## Calculated elastic constant C33 and elastic constant C13 of crystals of space group P6_3/mmc

The data set covers 16 crystals of space group P6_3/mmc. Their elastic constant C33 and elastic constant C13 are computed values, from r2SCAN+rVV10 calculations run in the unnamed plane-wave code.

```
crystal,C33 (GPa),C13 (GPa)
WSe2,47.7,10.8
GaP,17.6,1.4
MoB2,706.7,165.9
Pb3BPO3,53.1,30.8
CrB2,723.1,117.5
TaB2,666.1,144.2
TaSe2,49.0,7.0
InTe,30.1,9.6
Ba3BPO3,60.8,26.8
MoTe2,43.4,11.4
VB2,627.4,122.5
MoSe2,47.3,11.3
WO2,63.1,13.7
WS2,48.8,10.1
WB2,715.0,202.8
InSe,34.8,11.9
```

There is a broad tendency for a higher elastic constant C33 to go with a higher elastic constant C13. The trend does not hold for TaSe2 and InSe. Although TaSe2 has the higher elastic constant C33 of the two (49.0 GPa versus 34.8 GPa), its elastic constant C13 of 7.0 GPa is lower than that of InSe (11.9 GPa). CrB2 (723.1 GPa) and WB2 (715.0 GPa) are almost matched in elastic constant C33, yet their elastic constant C13 differs noticeably, at 117.5 GPa and 202.8 GPa respectively.